# Table of surface energy and mean nearest-neighbour distance for films that contain silicon

The table lists 15 films that contain silicon. For each one it gives the surface energy and mean nearest-neighbour distance. All values were calculated with PET-MAD-S 1.6 in UPET.

```
crystal        crystal structure    film  surface energy (J/m²)  mean nearest-neighbour distance (Å)
YPt2Si2(100)              P4/nmm   8.4 Å                   1.45                                 2.51
TaWSi(010)                  Ima2   9.0 Å                   3.36                                 2.52
TiSiGe(001)                 C2/c   4.4 Å                   1.68                                 2.50
PtIrSi2(100)              Pmn2_1   5.3 Å                   1.96                                 2.35
TaW3Si8(010)                Cmmm  11.8 Å                   2.12                                 2.55
NiPdSi2(010)              Pmc2_1  11.7 Å                   1.86                                 2.33
Si3Ge2C(100)                Imm2   9.0 Å                   1.14                                 2.04
TiSiC2(11-20)               P3m1   4.9 Å                   2.23                                 1.87
Ru2SiC(100)                 P2_1   4.4 Å                   2.00                                 2.04
Th2SiGe(010)              Pmc2_1   5.9 Å                   1.45                                 2.79
PdSi(001)                   Pnma  15.4 Å                   1.61                                 2.43
HfTiSi4(001)                C2/m  21.7 Å                   1.88                                 2.50
Ni4SiGe(100)              Pmn2_1   7.5 Å                   1.88                                 2.34
W2MoSi6(100)                C2/m   3.9 Å                   2.08                                 2.50
Si3N4(0001)               P6_3/m   7.3 Å                   3.00                                 1.67
```

Si3Ge2C(100) has the lowest surface energy of all entries. TaWSi(010) has the highest surface energy. Surface energy and mean nearest-neighbour distance seem unrelated in this set of crystals. Neither follows the other in a clear way.